Computed maximum atomic spin moment and formation energy for crystals that contain platinum

The table lists the calculated maximum atomic spin moment and formation energy of 10 crystals that contain platinum, obtained at the PBEsol level with Quantum ESPRESSO.

| crystal | structure | max. spin moment of an atom (μB) | formation energy (eV/atom) |
|---|---|---|---|
| FePtB2 | Amm2 | 1.20 | -0.153 |
| CoNiCu3Pt | P3m1 | 1.77 | 0.030 |
| Fe4Pt | I4/mmm | 2.80 | -0.041 |
| Fe2Ni5Pd4Pt | Pm | 3.05 | -0.039 |
| Fe2Ni3Pt3 | Pmm2 | 3.07 | -0.149 |
| MnFe4Ni8PdPt2 | Fmm2 | 3.12 | -0.082 |
| MnFeNi5Pt | Immm | 3.21 | -0.136 |
| MnFePdPt | P4mm | 3.48 | -0.209 |
| MnNiPdPt | Pmmm | 3.49 | -0.207 |
| MnPtSb | I-4m2 | 3.88 | -0.239 |

- No crystal in the table exceeded the maximum atomic spin moment of MnPtSb, which came to 3.88 μB, and none fell below the 1.20 μB of FePtB2.
- Where the formation energy was higher, the maximum atomic spin moment was usually smaller.
- One exception was Fe2Ni5Pd4Pt compared with FePtB2. Its formation energy was higher, at -0.039 eV/atom versus -0.153 eV/atom, but its maximum atomic spin moment, at 3.05 μB, was larger than the 1.20 μB of FePtB2.
- Averaged over the 5 crystals that contain manganese, the maximum atomic spin moment came to 3.44 μB. For the others it was 2.38 μB.